Using the chgnet package at the CHGNet 0.3.0 level, I obtained the Poisson's ratio and mean nearest-neighbour distance of 13 crystals of three elements, as listed below.

```
crystal         structure  Poisson's ratio  mean nearest-neighbour distance (Å)
WSn3O8                 P2             0.19                                2.022
LiTaO3                R3c             0.25                                1.964
SrCuO2             P4/mmm             0.29                                2.137
Ba2SnO4            I4/mmm             0.31                                2.261
MgCr2O4            spinel             0.34                                2.010
Hf4C3N              Pm-3m             0.35                                2.310
VSn3O8               Immm             0.36                                2.017
TiTaO4               R-3m             0.36                                2.101
SrRuO3   cubic perovskite             0.37                                2.157
Hf2CN              P4/mmm             0.38                                2.288
TiTaO4              I-4m2             0.41                                1.996
SiGe3C4             P-43m             0.44                                1.937
GaInAs2             P-4m2             0.46                                2.552
```

I looked for a connection between the Poisson's ratio and the mean nearest-neighbour distance but see none that is clear.